### Computed minimum direct gap and effective electron mass for a set of crystals that contain scandium

The minimum direct gap and effective electron mass shown for these 8 crystals that contain scandium are calculated values, obtained with RPBE in VASP. The atomic positions and cell shapes were taken from PBE relaxations done beforehand. Calculations of this kind do not show whether all of these crystals can be made. Some of them exist only on paper.

<table>
<tr><th>crystal</th><th>structure</th><th>minimum direct gap (eV)</th><th>electron mass (mₑ)</th></tr>
<tr><td>ScAlIn2N4</td><td>Cm</td><td>1.2</td><td>0.18</td></tr>
<tr><td>YSc3GaN5</td><td>R3m</td><td>1.3</td><td>0.30</td></tr>
<tr><td>YSc2Al2N5</td><td>R3m</td><td>1.4</td><td>0.33</td></tr>
<tr><td>YSc2Ga2N5</td><td>R3m</td><td>1.5</td><td>0.43</td></tr>
<tr><td>ScPb2BiO6</td><td>Imm2</td><td>1.6</td><td>0.65</td></tr>
<tr><td>Sc2AlInN4</td><td>Cm</td><td>1.6</td><td>0.53</td></tr>
<tr><td>YSc2In2N5</td><td>R3m</td><td>1.8</td><td>0.58</td></tr>
<tr><td>ScInO3</td><td>R3c</td><td>2.8</td><td>0.40</td></tr>
</table>

Across the table, minimum direct gaps run from 1.2 eV for ScAlIn2N4 to 2.8 eV for ScInO3. A larger effective electron mass generally goes with a larger minimum direct gap here, although individual crystals may not follow it. ScPb2BiO6 and ScInO3 do not fit the pattern. The effective electron mass of ScPb2BiO6, 0.65 mₑ, is larger than that of ScInO3, 0.40 mₑ, but its minimum direct gap is smaller: 1.6 eV versus 2.8 eV. Replacing one element, step by step, by the one below it in the same group raises the minimum direct gap throughout: YSc2Al2N5 1.4 eV, YSc2Ga2N5 1.5 eV, YSc2In2N5 1.8 eV.